For 12 films with (10-10) faces, we calculated electron affinity, minimum direct gap and ionisation energy with PBE as implemented in GPAW, and the results are collected below. The structures used here had already been relaxed with PBEsol.

| crystal | crystal structure | film | electron affinity (eV) | minimum direct gap (eV) | ionisation energy (eV) |
|---|---|---|---|---|---|
| BaNaP(10-10) | P-62m | 13.6 Å | 1.776 | 0.60 | 2.372 |
| Li3N(10-10) | P6/mmm | 12.5 Å | 1.852 | 1.12 | 2.748 |
| Ga3SbAs2(10-10) | – | 10 Å, Sb at the surface | 3.692 | 0.44 | 3.977 |
| Ge(10-10) | P6_3/mmc | 6.9 Å, H-capped | 3.298 | 1.11 | 4.346 |
| Ga3As2P(10-10) | P6_3mc | 6.8 Å | 3.852 | 1.14 | 4.988 |
| InN(10-10) | wurtzite | 12.3 Å | 4.874 | 0.21 | 5.087 |
| Sc2GaN3(10-10) | P-3m1 | 5.4 Å | 3.199 | 2.15 | 5.213 |
| GaN(10-10) | wurtzite | 11.0 Å | 4.004 | 1.72 | 5.712 |
| Zn2TeSe(10-10) | – | 7 Å, Se at the surface | 3.756 | 1.97 | 5.723 |
| ScGa2InO6(10-10) | P-3m1 | 8.6 Å | 4.537 | 1.93 | 6.418 |
| BN(10-10) | wurtzite | 11.0 Å | 2.590 | 4.65 | 6.421 |
| SnO2(10-10) | P3_121 | 10.6 Å | 6.291 | 1.34 | 7.625 |

Looking at the ionisation energy, SnO2(10-10) sits at the top with 7.625 eV, while BaNaP(10-10) is at the bottom with 2.372 eV. On the whole, the ionisation energy follows the minimum direct gap: a crystal with a larger minimum direct gap usually has a higher ionisation energy. The tendency does not hold for Li3N(10-10) and InN(10-10). The minimum direct gap is 1.12 eV for Li3N(10-10) and 0.21 eV for InN(10-10), while the ionisation energy is 2.748 eV and 5.087 eV respectively, so the ionisation energy of Li3N(10-10) is lower. The same thing happens with Sc2GaN3(10-10) and SnO2(10-10). Here Sc2GaN3(10-10) has the larger minimum direct gap, 2.15 eV against 1.34 eV, yet its ionisation energy is lower: 5.213 eV for Sc2GaN3(10-10) and 7.625 eV for SnO2(10-10). Although Li3N(10-10) and Ga3As2P(10-10) share nearly the same minimum direct gap, 1.12 eV and 1.14 eV, their ionisation energies of 2.748 eV and 4.988 eV are clearly different.